Crystals that contain oxygen compared by shear modulus, bulk modulus, density and Poisson's ratio

Each row is one of 7 crystals that contain oxygen, with its calculated shear modulus, bulk modulus, density and Poisson's ratio. The method was r2SCAN+rVV10, and the program was the unnamed code.

| crystal | structure | shear modulus (GPa) | bulk modulus (GPa) | density (g/cm³) | Poisson's ratio |
|---|---|---|---|---|---|
| Cs2AgAuO2 | Fmmm | 10.4 | 28.1 | 6.378 | 0.3353 |
| FeH2O2 | P-3m1 | 34.7 | 62.5 | 3.691 | 0.2656 |
| In2Ag3BiO6 | C2/m | 25.7 | 120.5 | 7.592 | 0.4006 |
| MgCdH4O4 | C2/m | 34.6 | 58.3 | 3.866 | 0.2521 |
| SrBiSbO6 | P312 | 44.4 | 95.2 | 6.301 | 0.2983 |
| NiH2O2 | P-3m1 | 46.0 | 74.4 | 4.110 | 0.2437 |
| MgH2O2 | P-3m1 | 45.8 | 60.9 | 2.469 | 0.1995 |

In2Ag3BiO6 has the highest density in the table, 7.592 g/cm³. MgH2O2 has the lowest density, 2.469 g/cm³. Poisson's ratio and density go together, as a rule. A higher Poisson's ratio mostly comes with a higher density.

One exception is FeH2O2. Its Poisson's ratio is higher than that of NiH2O2, 0.2656 against 0.2437. Yet its density is lower, 3.691 g/cm³ against 4.110 g/cm³. Of the crystals, 4 contain hydrogen. Their mean density is 3.534 g/cm³, against 6.757 g/cm³ for the others.